**Computed effective hole mass, effective electron mass and lattice parameter a for crystals of space group Cm**

For this table we took 6 crystals of space group Cm and ran revPBE+D3 calculations in SIESTA 5.4.2 to get their effective hole mass, effective electron mass and lattice parameter a.

```
crystal,hole mass (mₑ),electron mass (mₑ),a (Å)
Al2SbAs,0.21,0.33,13.933
ZnBe2CdSe4,0.38,0.18,12.755
ZnBe2CdTeSe3,0.31,0.18,13.174
ZnBe2CdTe3Se,0.28,0.19,13.469
ZnBe2CdTe4,0.30,0.17,13.911
Al4Sb2AsP,0.23,0.36,13.779
```

For lattice parameter a, the range ran from 12.755 Å for ZnBe2CdSe4 up to 13.933 Å for Al2SbAs. When we lined up lattice parameter a against effective hole mass, the crystals with a larger lattice parameter a mostly had a smaller effective hole mass, though not in every case. ZnBe2CdTe4 and ZnBe2CdTe3Se were among the cases that broke the trend. With 13.911 Å, ZnBe2CdTe4 had a lattice parameter a that was larger than the 13.469 Å of ZnBe2CdTe3Se, and still its effective hole mass of 0.30 mₑ was larger than the 0.28 mₑ of ZnBe2CdTe3Se.